### Computed density, mean nearest-neighbour distance and formation energy of crystals of four elements

Using the unnamed code with r2SCAN, the density, mean nearest-neighbour distance and formation energy were calculated for 15 crystals of four elements, and the table below presents them side by side.

| crystal | structure | density (g/cm³) | mean nearest-neighbour distance (Å) | formation energy (eV/atom) |
|---|---|---|---|---|
| Ti2Ta2VN5 | P-6m2 | 9.7 | 2.1450 | -1.4103 |
| Cu2Ag10Sn3Sb | Pm | 9.6 | 2.8692 | 0.0602 |
| CaHgBiF | P4/nmm | 8.4 | 2.7301 | -1.6262 |
| BeAu2SnS4 | I-4 | 6.5 | 2.2565 | -0.3798 |
| Ba2ScCu3O7 | Pmmm | 6.2 | 2.0447 | -1.9939 |
| ZrTiNb2B8 | Cmmm | 6.1 | 1.9938 | -0.9204 |
| TiNbMo2Si8 | Pm | 5.5 | 2.5353 | -0.2616 |
| YGa2BN4 | P3m1 | 5.3 | 1.8386 | -0.5473 |
| MgZn3Cd2Se6 | P31m | 5.0 | 2.4985 | -0.8969 |
| Cs2Cd2Br3Cl3 | Pmm2 | 4.4 | 2.8849 | -1.6856 |
| Al2Ga4P3N3 | P3m1 | 4.3 | 2.0627 | -0.5454 |
| AlInAsP | R3m | 4.2 | 2.4758 | -0.5003 |
| MgSnAsP | R3m | 3.9 | 2.5158 | -0.3777 |
| Sr2VInS6 | Pmm2 | 3.6 | 2.4545 | -1.3732 |
| Mn2FeC6N6 | P-31m | 2.7 | 1.3623 | -0.0430 |

In this table, the density and the mean nearest-neighbour distance show no clear relation to each other. The mean nearest-neighbour distance ranges from 1.3623 Å for Mn2FeC6N6 up to 2.8849 Å for Cs2Cd2Br3Cl3, so these two crystals mark the smallest and the largest mean nearest-neighbour distance in the table.